This table collects calculated mean nearest-neighbour distance, net spin moment per atom, density of states near the Fermi level and band gap for 6 crystals that contain oxygen, obtained with PBE as implemented in VASP. For band gaps, PBE usually gives values smaller than those found in measurements.

| crystal | structure | mean nearest-neighbour distance (Å) | net moment per atom (μB) | DOS within 0.2 eV of the Fermi level (states/eV per atom) | band gap (eV) |
|---|---|---|---|---|---|
| Sc2AlRuO6 | R3 | 1.975 | 0.10 | 0.52 | 0.0 |
| ScFe2RuO6 | R3 | 1.973 | 0.10 | 0.43 | 0.0 |
| Zn2CdCuO4 | Amm2 | 1.996 | 0.11 | 0.45 | 0.0 |
| Sr2RuPbO6 | I4/m | 2.131 | 0.25 | 0.18 | 0.0 |
| InFeO3 | cubic perovskite | 2.056 | 0.58 | 0.47 | 0.0 |
| NaLiFe2O4 | P2/m | 2.038 | 0.75 | 0.54 | 0.0 |

Where the mean nearest-neighbour distance is larger, the net spin moment per atom is in most cases larger too. For Sr2RuPbO6 and NaLiFe2O4, the tendency is reversed. Although Sr2RuPbO6 has the larger mean nearest-neighbour distance (2.131 Å against 2.038 Å), its net spin moment per atom of 0.25 μB is smaller than that of NaLiFe2O4, 0.75 μB. For mean nearest-neighbour distance, the extremes are Sr2RuPbO6 with 2.131 Å and ScFe2RuO6 with 1.973 Å.